**Surface energy and mean nearest-neighbour distance of films with (010) faces**

The table that follows gathers 11 films with (010) faces together with their surface energy and mean nearest-neighbour distance. The values are not measured but calculated, with SevenNet-0 as implemented in SevenNet 0.13.0.

| crystal | crystal structure | film | surface energy (J/m²) | mean nearest-neighbour distance (Å) |
|---|---|---|---|---|
| VMnAlB2(010) | Amm2 | 5.8 Å | 2.7 | 2.014 |
| TiNiSi(010) | Pnma | 3.7 Å | 1.9 | 2.326 |
| ZrHfO4(010) | Pmmn | 5.4 Å | 1.5 | 2.113 |
| SiGeO4(010) | Cmmm | 15.3 Å | 1.0 | 1.818 |
| Hf3O8(010) | Cmmm | 5.6 Å | 0.9 | 2.035 |
| RhIrO4(010) | Cmmm | 12.9 Å | 0.9 | 1.964 |
| TiRuO4(010) | Cmmm | 10.0 Å | 0.7 | 1.918 |
| Ta2O5(010) | Cmmm | 6.5 Å | 0.6 | 1.940 |
| Nb2O5(010) | Pmmn | 12.9 Å | 0.6 | 1.884 |
| BaPd2BiSb(010) | Pmm2 | 17.1 Å | 0.4 | 2.872 |
| TaGaO4(010) | Pmc2_1 | 10.0 Å | 0.3 | 1.953 |

Between surface energy and mean nearest-neighbour distance the table shows no evident connection. Among the crystals that contain oxygen, of which there are 8, the surface energy averages 0.8 J/m², while among the rest it averages 1.7 J/m². No crystal in the table exceeds VMnAlB2(010) in surface energy (2.7 J/m²), and none falls below TaGaO4(010) (0.3 J/m²).